The following table gives calculated values for 10 crystals of space group R3c that contain oxygen: the formation energy and lattice parameter c, obtained with SevenNet-l3i5 in SevenNet 0.13.0. Unlike the other columns, the mean atomic mass comes from the formula alone and was not calculated.

```json
[
  {"crystal": "LiNbO3", "mean atomic mass (u)": 29.6, "formation energy (eV/atom)": -2.48, "c (Å)": 14.129},
  {"crystal": "ScBiO3", "mean atomic mass (u)": 60.4, "formation energy (eV/atom)": -2.37, "c (Å)": 14.581},
  {"crystal": "NaTaO3", "mean atomic mass (u)": 50.4, "formation energy (eV/atom)": -2.65, "c (Å)": 13.744},
  {"crystal": "ScAlO3", "mean atomic mass (u)": 24.0, "formation energy (eV/atom)": -3.23, "c (Å)": 13.354},
  {"crystal": "MgHfO3", "mean atomic mass (u)": 50.2, "formation energy (eV/atom)": -3.19, "c (Å)": 14.286},
  {"crystal": "ScGaO3", "mean atomic mass (u)": 32.5, "formation energy (eV/atom)": -2.65, "c (Å)": 13.944},
  {"crystal": "YGaO3", "mean atomic mass (u)": 41.3, "formation energy (eV/atom)": -2.65, "c (Å)": 13.670},
  {"crystal": "ScInO3", "mean atomic mass (u)": 41.6, "formation energy (eV/atom)": -2.52, "c (Å)": 14.605},
  {"crystal": "SnPbO3", "mean atomic mass (u)": 74.8, "formation energy (eV/atom)": -1.39, "c (Å)": 14.292},
  {"crystal": "AlGaO3", "mean atomic mass (u)": 28.9, "formation energy (eV/atom)": -2.41, "c (Å)": 13.340}
]
```

Crystals with a larger lattice parameter c tend to have a higher mean atomic mass as well, though not without exception. The trend does not hold for LiNbO3 and NaTaO3. Although LiNbO3 has the larger lattice parameter c, 14.129 Å compared with 13.744 Å, its mean atomic mass of 29.6 u is lower than that of NaTaO3, 50.4 u. The tendency is broken once more by ScInO3 and SnPbO3. For ScInO3 we find a lattice parameter c of 14.605 Å, and for SnPbO3 one of 14.292 Å, so ScInO3 has the larger lattice parameter c. Its mean atomic mass, however, is 41.6 u and therefore lower than the 74.8 u found for SnPbO3. Among the crystals, 3 contain gallium. Their mean lattice parameter c is 13.651 Å, while the other crystals have a mean of 14.142 Å. MgHfO3 and SnPbO3 have nearly the same lattice parameter c (14.286 Å and 14.292 Å), but clearly different values of mean atomic mass: 50.2 u and 74.8 u.